A table of point defects in crystals that contain cobalt with their maximum shift of a host atom and maximum atomic spin moment

Here are 12 point defects in crystals that contain cobalt. For each one the table gives the maximum shift of a host atom and maximum atomic spin moment. These are calculated values, from PBEsol runs in VASP.

```
crystal    crystal structure                                                       defect  max. shift of a host atom (Å)  max. spin moment of an atom (μB)
HfCoNiSi2              I-4m2                                 Co vacancy, cell of 24 atoms                           0.19                             0.001
V2CoNiSi2                R3m   V-on-Si antisite (next to 1 Co and 3 Ni), cell of 24 atoms                           0.11                             0.133
Al2Co              CdI2 type                                 Co vacancy, cell of 26 atoms                           0.08                             0.507
HfCo2Si2              I4/mmm                          Co-on-Hf antisite, cell of 25 atoms                           0.05                             0.611
TiCo2Sn              Heusler                          Sn-on-Ti antisite, cell of 32 atoms                           0.05                             0.991
CoNiCu4                 R-3m                          Ni-on-Co antisite, cell of 24 atoms                           0.01                             1.410
CoCu                 WC type                          Cu-on-Co antisite, cell of 36 atoms                           0.03                             1.493
Co                       fcc                            Co interstitial, cell of 28 atoms                           0.94                             1.646
CoO                     R-3m                                  O vacancy, cell of 27 atoms                           0.16                             2.296
Fe7Co                  Im-3m                  Fe vacancy (next to 8 Fe), cell of 31 atoms                           0.07                             2.467
Ta2CoO6             P4_2/mnm                          Co-on-Ta antisite, cell of 36 atoms                           0.17                             2.752
MnCoNi6               P4/mmm  Mn-on-Ni antisite (next to 4 Mn and 8 Ni), cell of 32 atoms                           0.02                             3.088
```

Of all the crystals here, the Co interstitial in Co has the largest maximum shift of a host atom: 0.94 Å. At the other end sits the Ni-on-Co antisite in CoNiCu4, with 0.01 Å. Do not look for a pattern between maximum shift of a host atom and maximum atomic spin moment here. The table shows none.